# Values of density and mean nearest-neighbour distance for crystals of space group P6_3/mmc

We calculated the density and mean nearest-neighbour distance of 13 crystals of space group P6_3/mmc with PBE, using VASP, and collected the results in this table. The mean atomic mass is taken from the formula rather than from the calculations.

```json
[
  {"crystal": "TiPd3", "mean atomic mass (u)": 92, "density (g/cm³)": 10.094, "mean nearest-neighbour distance (Å)": 2.77},
  {"crystal": "Co3Ag", "mean atomic mass (u)": 71, "density (g/cm³)": 9.328, "mean nearest-neighbour distance (Å)": 2.50},
  {"crystal": "InNi2", "mean atomic mass (u)": 77, "density (g/cm³)": 9.081, "mean nearest-neighbour distance (Å)": 2.54},
  {"crystal": "Hf2Ti2AlN3", "mean atomic mass (u)": 65, "density (g/cm³)": 8.569, "mean nearest-neighbour distance (Å)": 2.26},
  {"crystal": "LaMoGe3", "mean atomic mass (u)": 91, "density (g/cm³)": 7.474, "mean nearest-neighbour distance (Å)": 2.71},
  {"crystal": "GaInO2", "mean atomic mass (u)": 54, "density (g/cm³)": 6.765, "mean nearest-neighbour distance (Å)": 2.10},
  {"crystal": "GaSn2N", "mean atomic mass (u)": 80, "density (g/cm³)": 6.761, "mean nearest-neighbour distance (Å)": 2.64},
  {"crystal": "CaIn2", "mean atomic mass (u)": 90, "density (g/cm³)": 5.373, "mean nearest-neighbour distance (Å)": 3.07},
  {"crystal": "Cr2AlC", "mean atomic mass (u)": 36, "density (g/cm³)": 5.350, "mean nearest-neighbour distance (Å)": 2.14},
  {"crystal": "LiZn2", "mean atomic mass (u)": 46, "density (g/cm³)": 4.759, "mean nearest-neighbour distance (Å)": 2.68},
  {"crystal": "Ti3SiB2", "mean atomic mass (u)": 32, "density (g/cm³)": 4.066, "mean nearest-neighbour distance (Å)": 2.30},
  {"crystal": "CaCuP", "mean atomic mass (u)": 45, "density (g/cm³)": 3.984, "mean nearest-neighbour distance (Å)": 2.58},
  {"crystal": "Be2GeC", "mean atomic mass (u)": 26, "density (g/cm³)": 3.811, "mean nearest-neighbour distance (Å)": 2.08}
]
```

Among these, CaIn2 has the largest mean nearest-neighbour distance (3.07 Å) and Be2GeC has the smallest mean nearest-neighbour distance (2.08 Å). There is a general tendency here: the mean nearest-neighbour distance is mostly larger where the mean atomic mass is higher. Compare Co3Ag with LiZn2. Although the mean atomic mass of Co3Ag is higher (71 u against 46 u), its mean nearest-neighbour distance is smaller, at 2.50 Å against 2.68 Å.